All values below are calculated results, not measurements: transverse speed of sound and Young's modulus of 8 crystals that contain germanium, obtained with PET-MAD-S 1.6 using UPET.

| crystal | transverse speed of sound (km/s) | Young's modulus (GPa) |
|---|---|---|
| Zr4SiGe7 (Cm) | 3.2 | 173 |
| Ti3MoSi3Ge (Pmm2) | 3.6 | 178 |
| Si9Ge2PbC12 (P3m1) | 5.9 | 377 |
| Ge5Pb (P2_1) | 2.0 | 70 |
| W2SiGe3 (Amm2) | 3.5 | 344 |
| TaSi2Ge2PbC2 (P2) | 2.3 | 102 |
| Na2CdGe (F-43m) | 2.0 | 45 |
| TiSi2Ge3N8 (Pm) | 4.2 | 200 |

Young's modulus ranges from 45 GPa for Na2CdGe to 377 GPa for Si9Ge2PbC12. As a rule, Young's modulus and transverse speed of sound go up together here: a higher Young's modulus mostly comes with a higher transverse speed of sound. Compare W2SiGe3 with Ti3MoSi3Ge: Young's modulus 344 GPa against 178 GPa, so W2SiGe3 has the higher Young's modulus. Its transverse speed of sound, 3.5 km/s, is still lower than the 3.6 km/s of Ti3MoSi3Ge.